Calculated band gaps of crystals of space group P4/mmm that contain iodine

We calculated the band gaps of 6 crystals of space group P4/mmm that contain iodine with LDA, running FLEUR, and the values are set out in the table below. Relaxation of the crystal structures had been carried out earlier, with PBEsol. The mean atomic mass was not a result of the calculations. It followed directly from the formula.

<table>
<tr><th>crystal</th><th>mean atomic mass (u)</th><th>band gap (eV)</th></tr>
<tr><td>Cs3RbIBrCl2</td><td>95.2</td><td>3.84</td></tr>
<tr><td>Cs3KIBrCl2</td><td>89.4</td><td>3.80</td></tr>
<tr><td>CsPbI2Br</td><td>134.8</td><td>1.18</td></tr>
<tr><td>LuTi2S4I</td><td>65.7</td><td>0.00</td></tr>
<tr><td>YTi2S4I</td><td>55.0</td><td>0.00</td></tr>
<tr><td>LaTi2S4I</td><td>61.2</td><td>0.00</td></tr>
</table>

The mean band gap was 0.00 eV for the 3 crystals that contain sulfur and 2.94 eV for the others. Crystals with a larger band gap tended to have a higher mean atomic mass as well. One exception was Cs3RbIBrCl2: its band gap was larger than that of CsPbI2Br (3.84 eV against 1.18 eV), yet its mean atomic mass, 95.2 u, was lower than the 134.8 u of CsPbI2Br.